# Table of mean nearest-neighbour distance, density and elastic constant C13: crystals of two elements

The table lists mean nearest-neighbour distance, density and elastic constant C13 for 14 crystals of two elements. All values were calculated with r2SCAN in VASP.

```
crystal,mean nearest-neighbour distance (Å),density (g/cm³),C13 (GPa)
AuSn (NiAs type),2.8315,11.466,61.76
ZrSe (NiAs type),2.7549,7.068,88.11
PtAs (NiAs type),2.6233,12.591,123.65
HgSe (P3_121),2.5162,8.336,10.94
Cr2Al (I4/mmm),2.4361,5.903,128.27
CoNi (P4/mmm),2.4289,9.195,156.72
Si2Ge (P3m1),2.3803,3.408,36.32
PtS (P4_2/mmc),2.3217,10.099,128.06
BeSe (wurtzite),2.2359,4.230,29.78
MgF2 (rutile),1.9722,3.215,67.75
MgO (P4_2/mnm),1.9486,2.722,102.97
TeO3 (R-3c),1.9138,6.348,93.56
SiC (R-3m),1.7607,3.043,42.12
BeO (P4_2/mnm),1.6143,2.908,111.58
```

Here the elastic constant C13 varies without a clear connection to the density. Mean elastic constant C13: 42.94 GPa for the 3 crystals that contain selenium, 95.71 GPa for the others. CoNi has the highest elastic constant C13 in the table, 156.72 GPa. HgSe has the lowest, 10.94 GPa.